The following table gives Young's modulus, longitudinal speed of sound, elastic constant C11 and band gap for 11 crystals of space group R-3, as calculated by the unnamed code at the r2SCAN level.

| crystal | Young's modulus (GPa) | longitudinal speed of sound (km/s) | C11 (GPa) | band gap (eV) |
|---|---|---|---|---|
| TiNiO3 | 238.5 | 8.0 | 353.21 | 2.20 |
| Li2NbSbO6 | 264.4 | 7.7 | 288.05 | 3.43 |
| Al6Ru | 191.3 | 7.4 | 235.14 | 0.00 |
| MgSnO3 | 216.0 | 7.0 | 307.63 | 3.54 |
| Li2NbBiO6 | 210.0 | 6.4 | 243.44 | 1.91 |
| CaLa2MnO6 | 144.1 | 6.0 | 241.74 | 3.09 |
| GaIn3O6 | 182.1 | 5.9 | 304.62 | 2.07 |
| Lu3AlO6 | 209.9 | 5.7 | 312.09 | 4.96 |
| Lu6AlGaO12 | 201.3 | 5.6 | 301.85 | 4.62 |
| MnNiF6 | 91.4 | 4.8 | 81.03 | 1.89 |
| PdSnH6 | 41.4 | 3.1 | 40.59 | 0.00 |

- The data show a general tendency for longitudinal speed of sound to increase as Young's modulus increases.
- Lu6AlGaO12 departs from the tendency relative to CaLa2MnO6: Young's modulus 201.3 GPa against 144.1 GPa, longitudinal speed of sound 5.6 km/s against 6.0 km/s. Its longitudinal speed of sound is thus lower although its Young's modulus is higher.
- The tendency also fails for Li2NbBiO6 relative to Al6Ru. With Young's modulus values of 210.0 GPa and 191.3 GPa, Li2NbBiO6 has the higher Young's modulus, whereas its longitudinal speed of sound of 6.4 km/s is lower than the value of 7.4 km/s for Al6Ru.
- Longitudinal speed of sound ranges from 3.1 km/s for PdSnH6 to 8.0 km/s for TiNiO3.
- For the 8 entries that contain oxygen, the mean longitudinal speed of sound is 6.5 km/s. It is 5.1 km/s for all other entries.